# Calculated band gap, lattice parameter a and formation energy of crystals of space group Fm-3m that contain oxygen

The band gap, lattice parameter a and formation energy of 7 crystals of space group Fm-3m that contain oxygen were calculated with rSCAN. The program was GPAW 26.7.0. The results are in the table. The mean atomic mass does not come from the calculations. It is found from the formula alone.

| crystal | band gap (eV) | a (Å) | formation energy (eV/atom) | mean atomic mass (u) |
|---|---|---|---|---|
| Sc6Al2O | 0.0 | 8.8257 | -1.00 | 37.7 |
| Sc6In2O | 0.0 | 8.9671 | -1.06 | 57.3 |
| Sc6Ga2O | 0.0 | 8.7392 | -1.06 | 47.2 |
| Ba2MgTeO6 | 3.0 | 8.1289 | -2.54 | 52.3 |
| Ba2MgWO6 | 3.3 | 8.1201 | -2.99 | 57.9 |
| Ca2ScTaO6 | 3.7 | 7.9981 | -3.37 | 40.2 |
| Ba2ScTaO6 | 3.6 | 8.2388 | -3.49 | 59.7 |

The lattice parameter a ranges from 7.9981 Å for Ca2ScTaO6 to 8.9671 Å for Sc6In2O. There is a trend. A larger band gap tends to go with a smaller lattice parameter a. The trend fails for Ba2ScTaO6 and Ba2MgTeO6. Their band gap values are 3.6 eV and 3.0 eV. Their lattice parameter a values are 8.2388 Å and 8.1289 Å. The lattice parameter a of Ba2ScTaO6 is larger, although its band gap is larger. Take the 3 crystals that contain barium. Their lattice parameter a is 8.1626 Å on average. The remaining crystals average 8.6325 Å.